## Calculated Young's modulus, elastic constant C13 and volume per atom of crystals of space group P-4m2

Listed here are 15 crystals of space group P-4m2 with their Young's modulus, elastic constant C13 and volume per atom, calculated with PET-OMat-S in UPET.

<table>
<tr><th>crystal</th><th>Young's modulus (GPa)</th><th>C13 (GPa)</th><th>volume per atom (Å³)</th></tr>
<tr><td>CuAsTe2</td><td>18.28</td><td>28.4</td><td>28.86</td></tr>
<tr><td>Ni2PBr</td><td>38.28</td><td>67.5</td><td>17.53</td></tr>
<tr><td>Ni3Pt3Sb2</td><td>68.56</td><td>144.1</td><td>15.13</td></tr>
<tr><td>Sm2AgAuSb4</td><td>78.89</td><td>49.9</td><td>25.16</td></tr>
<tr><td>AlInAs2</td><td>79.35</td><td>42.9</td><td>26.37</td></tr>
<tr><td>Ga2SbP</td><td>88.98</td><td>37.1</td><td>25.24</td></tr>
<tr><td>Si7Sn</td><td>122.10</td><td>52.5</td><td>22.05</td></tr>
<tr><td>CdSnN2</td><td>133.64</td><td>94.2</td><td>16.06</td></tr>
<tr><td>Mn3Fe2Pt3</td><td>169.73</td><td>44.8</td><td>13.66</td></tr>
<tr><td>ZrNbO4</td><td>174.63</td><td>60.5</td><td>11.28</td></tr>
<tr><td>Mn3FeNi3Pt</td><td>175.65</td><td>64.7</td><td>12.28</td></tr>
<tr><td>HfNbO4</td><td>182.61</td><td>51.7</td><td>11.12</td></tr>
<tr><td>Mn3Co3Ni2N2</td><td>190.65</td><td>33.0</td><td>10.38</td></tr>
<tr><td>TaPt2Mo5</td><td>204.67</td><td>159.3</td><td>15.98</td></tr>
<tr><td>MnCoNi3Pt3</td><td>214.53</td><td>138.3</td><td>13.09</td></tr>
</table>

Crystals with a larger volume per atom mostly have a lower Young's modulus. Si7Sn and Ni3Pt3Sb2 go against this tendency. The volume per atom of Si7Sn is larger (22.05 Å³ against 15.13 Å³), yet its Young's modulus is higher (122.10 GPa against 68.56 GPa).